For 8 crystals of space group I-4m2 that contain selenium, the elastic constants C44 given here were calculated with r2SCAN, using the unnamed plane-wave code. The mean atomic mass is included for comparison. It follows from the formula and was not calculated.

| crystal | C44 (GPa) | mean atomic mass (u) |
|---|---|---|
| Zn5Se2S3 | 46 | 58 |
| ZnCd2Se2S | 28 | 80 |
| Cd5Se2S3 | 24 | 82 |
| Mg2Cd3Se5 | 24 | 78 |
| Cd2HgSe2S | 22 | 103 |
| In2CuBiSe2 | 22 | 110 |
| Hg5Se2S3 | 21 | 126 |
| LiIn2BiSe2 | 20 | 101 |

In general, the elastic constant C44 tends to be lower where the mean atomic mass is higher, though not in every case. In2CuBiSe2 goes against this trend. Its mean atomic mass is higher than that of LiIn2BiSe2, 110 u against 101 u. Yet its elastic constant C44 is higher, 22 GPa against 20 GPa. The elastic constant C44 is highest for Zn5Se2S3 and lowest for LiIn2BiSe2, with values of 46 GPa and 20 GPa. The series Zn5Se2S3 46 GPa, Cd5Se2S3 24 GPa, Hg5Se2S3 21 GPa replaces one element by the next heavier one in its group, and the elastic constant C44 decreases each time. Some of the crystals here exist only on paper, and calculations of this kind cannot show whether all of them can be made.